## Calculated electron affinity, maximum atomic spin moment and band gap of sheets that contain chromium

For 6 sheets that contain chromium, the electron affinity, maximum atomic spin moment and band gap were calculated in VASP with r2SCAN+rVV10. The results are tabulated here. Before these calculations, each structure was relaxed with rev-vdW-DF2.

| crystal | form | electron affinity (eV) | max. spin moment of an atom (μB) | band gap (eV) |
|---|---|---|---|---|
| CrSiTe3 | single layer | 4.42 | 3.29 | 0.76 |
| CrBr3 | 2 layers | 4.86 | 3.04 | 2.04 |
| CrPS4 | 2 layers | 4.90 | 2.97 | 1.19 |
| CrCl3 | 2 layers | 4.93 | 2.95 | 2.44 |
| CrBrO | 2 layers | 4.78 | 2.93 | 1.20 |
| CrClO | 2 layers | 4.95 | 2.91 | 1.46 |

The largest electron affinity belongs to CrClO, at 4.95 eV. The smallest electron affinity belongs to CrSiTe3, at 4.42 eV. A larger maximum atomic spin moment mostly goes with a smaller electron affinity in this table. One case against the trend: for CrPS4 the maximum atomic spin moment is 2.97 μB and the electron affinity is 4.90 eV, for CrBrO the maximum atomic spin moment is 2.93 μB and the electron affinity is 4.78 eV. The larger maximum atomic spin moment here comes with the larger electron affinity.